Volume per atom, density and formation energy of crystals that contain germanium

For 8 crystals that contain germanium, the table gives the volume per atom, density and formation energy as calculated with MACE-MPA-0+D3(BJ) using MACE 0.3.16. The column of mean atomic mass is taken from the formula of each crystal.

```
crystal,structure,mean atomic mass (u),volume per atom (Å³),density (g/cm³),formation energy (eV/atom)
ZnGeO3,Amm2,37.20,14.55,4.2,-1.6960
ZrTi2GeO8,Cm,32.30,12.14,4.4,-2.9121
Rb2Ag2SiGeO6,C2,48.62,16.21,5.0,-1.6798
Si2GeSnO8,Immm,31.29,9.41,5.5,-2.3126
ZrGeO4,Pmn2_1,37.98,11.33,5.6,-2.6368
HfTiGe2O8,P-1,41.63,10.46,6.6,-2.6384
Hg2GeSnAs4,I-4,111.53,26.97,6.9,0.0678
HfGeO4,P-4m2,52.52,10.54,8.3,-2.6133
```

A higher density mostly goes with a higher mean atomic mass. One exception is Si2GeSnO8. It has a higher density than ZnGeO3, 5.5 g/cm³ against 4.2 g/cm³, but a lower mean atomic mass, 31.29 u against 37.20 u.

Density equals the mean atomic mass divided by the volume per atom. For ZnGeO3 the volume per atom is 14.55 Å³, against 9.41 Å³ for Si2GeSnO8, which outweighs its heavier atoms and makes ZnGeO3 the less dense crystal. The highest density is found for HfGeO4 and the lowest for ZnGeO3, with 8.3 g/cm³ and 4.2 g/cm³.